# Calculated band gaps of crystals that contain hafnium

Calculations with revTPSS in VASP give the band gaps for the 8 crystals that contain hafnium in the table below. The atomic positions and cell shapes come from an earlier relaxation with PBE. We include the mean atomic mass for reference. It comes from the chemical formula, not from the calculations.

```
crystal,structure,mean atomic mass (u),band gap (eV)
Hf3WO8,P1,70.61,0.0
HfTiPb2O6,P4/mmm,73.68,2.3
ZrHf2GeO8,Pmm2,54.07,1.1
HfV2,cubic Laves,93.46,0.0
Zr3HfO8,Pmm2,48.35,4.2
Na2Hf2O5,P4/mmm,53.66,2.0
Zr2HfGeSe8,P-42m,88.78,0.3
Hf4C3N,Pm-3m,95.50,0.0
```

Crystals with a higher mean atomic mass mostly have a smaller band gap. One exception: HfTiPb2O6 has a higher mean atomic mass than ZrHf2GeO8 (73.68 u against 54.07 u), while its band gap is larger (2.3 eV against 1.1 eV). The same kind of exception appears with Zr2HfGeSe8 and Hf3WO8. Here Zr2HfGeSe8 is the one with the higher mean atomic mass, 88.78 u as opposed to 70.61 u, yet the band gap of Zr2HfGeSe8, 0.3 eV, is larger than the 0.0 eV found for Hf3WO8. The 5 crystals that contain oxygen have a mean band gap of 1.9 eV, the others one of 0.1 eV.